### Calculated ionisation energy and band gap of films with (110) faces

Each row of the table is one of 15 films with (110) faces. The columns give the ionisation energy and band gap. These are results of HSE06@PBE calculations in GPAW. These calculations start from structures relaxed with r2SCAN.

```
crystal,crystal structure,film,ionisation energy (eV),band gap (eV)
Al2SbAs(110),–,"9 Å, As at the surface",5.32,1.5
CdS(110),zinc blende,6.2 Å,6.54,2.6
RbNaF2(110),P4/mmm,10.6 Å,7.20,6.4
K2NaAlF6(110),Fm-3m,5.7 Å,9.14,7.4
LiCl(110),rock salt,3.6 Å,8.02,6.5
Ba2MgSO6(110),Fm-3m,5.5 Å,5.92,3.1
GaP(110),zinc blende,13.6 Å,5.74,1.6
Si3Ge(110),Cmcm,"19.0 Å, H-capped",4.90,1.3
AgGaS2(110),I-42d,8.2 Å,6.81,2.9
Li2SiO3(110),Cmc2_1,14.0 Å,7.04,5.8
ZnTe(110),zinc blende,8.6 Å,5.69,2.6
BeSiAs2(110),I-42d,11.3 Å,5.54,1.1
GaAs(110),zinc blende,10.0 Å,5.28,1.4
Nb2O5(110),C2/m,3.7 Å,7.95,4.5
ZnO(110),P4_2/mnm,5.9 Å,7.86,3.2
```

No crystal in the table has a band gap above that of K2NaAlF6(110), which is 7.4 eV. No crystal has one below that of BeSiAs2(110), which is 1.1 eV. As a rule, a higher ionisation energy goes with a larger band gap in this table.

An exception is BeSiAs2(110). Its ionisation energy of 5.54 eV is higher than the 5.28 eV of GaAs(110). Its band gap of 1.1 eV is smaller than the 1.4 eV of GaAs(110). Group the crystals by whether they contain arsenic. There are 3 that do, with a mean band gap of 1.3 eV. The others have a mean band gap of 4.0 eV.